**Calculated maximum zone-centre phonon frequency without LO shift, elastic constant C12, density and Young's modulus of crystals that contain tin**

The table lists maximum zone-centre phonon frequency without LO shift, elastic constant C12, density and Young's modulus for 10 crystals that contain tin. All values were calculated with SevenNet-0+D3(BJ) in SevenNet.

\begin{tabular}{lrrrrr}
\hline
crystal & structure & max. phonon at Γ, no LO shift (cm⁻¹) & C12 (GPa) & density (g/cm³) & Young's modulus (GPa) \\
\hline
SnSiO4 & R-3m & 1136.2 & 70.4 & 2.61 & 69 \\
SnSiO4 & F-43m & 1055.6 & 95.8 & 2.57 & 65 \\
Mg4SiSnO8 & F-43m & 770.8 & 113.4 & 4.22 & 197 \\
Zn4SiSnO8 & F-43m & 752.1 & 149.4 & 5.86 & 118 \\
KLaSn2O6 & P4/mmm & 740.8 & 72.3 & 6.26 & 192 \\
Mg2SiSnO6 & R3 & 692.4 & 143.8 & 4.78 & 215 \\
Sn3N4 & I-43d & 672.3 & 65.3 & 6.48 & 99 \\
Mg2GeSnO6 & R3 & 645.1 & 132.7 & 5.24 & 196 \\
MgSn5O6 & P4mm & 590.2 & 67.1 & 5.65 & 31 \\
HfPtSnSe6 & P3m1 & 208.2 & 36.1 & 7.60 & 36 \\
\hline
\end{tabular}

Zn4SiSnO8 has the highest elastic constant C12 in the table, 149.4 GPa. The lowest elastic constant C12 belongs to HfPtSnSe6, with 36.1 GPa. Crystals with a higher Young's modulus mostly have a higher elastic constant C12 as well. Mg4SiSnO8 and Zn4SiSnO8 break the trend. The Young's modulus is higher for Mg4SiSnO8 (197 GPa) than for Zn4SiSnO8 (118 GPa). The elastic constant C12 is lower for Mg4SiSnO8 (113.4 GPa) than for Zn4SiSnO8 (149.4 GPa). Split the table by whether the crystals contain silicon. The 5 that do have a mean elastic constant C12 of 114.6 GPa. The others have a mean of 74.7 GPa.